Listed here are 11 crystals that contain nitrogen together with their formation energy and Young's modulus. The values come from SevenNet-0 calculations run in SevenNet.

```
crystal     structure  formation energy (eV/atom)  Young's modulus (GPa)
Ga2In2AsN3       Fmm2                     -0.0039                     80
NbW2CN2            Cm                     -0.3554                    319
AlGa2PN2        I-4m2                     -0.5074                    116
TaNb3CN3         P3m1                     -0.5689                     74
Ta2NbCN2         P3m1                     -0.7213                    339
NbVN2            Pmm2                     -0.8885                    286
Zr2SeN         P4/mmm                     -0.9723                    136
Ti4MoCN4         Imm2                     -1.3271                    313
Zr4TiC2N3      I4/mmm                     -1.3771                    312
Sr2SiN2Cl2       C2/m                     -1.3865                     43
Y6ScAlN8         C2/m                     -1.6044                    210
```

The Young's modulus does not follow the formation energy in any clear way across this set. For Zr4TiC2N3 and Sr2SiN2Cl2, the formation energy is almost the same (-1.3771 eV/atom against -1.3865 eV/atom), whereas the Young's modulus differs clearly (312 GPa against 43 GPa).